Listed are 8 crystals of the WC type together with their longitudinal speed of sound and lattice parameter c. The values were calculated in the unnamed plane-wave code with PBEsol.

```
crystal  longitudinal speed of sound (km/s)   c (Å)
TaN                                   6.813  2.8708
RhW                                   5.356  4.4063
CuIr                                  4.921  4.2695
VN                                   10.679  2.6214
AuPt                                  3.851  4.7701
GaP                                   5.064  3.1145
NbC                                   7.465  2.8560
AuRu                                  4.501  4.5968
```

A tendency can be seen for the longitudinal speed of sound to be lower in those crystals whose lattice parameter c is larger. One departure from this pattern concerns RhW and CuIr. The lattice parameter c of RhW is larger (4.4063 Å against 4.2695 Å), while its longitudinal speed of sound is higher (5.356 km/s against 4.921 km/s).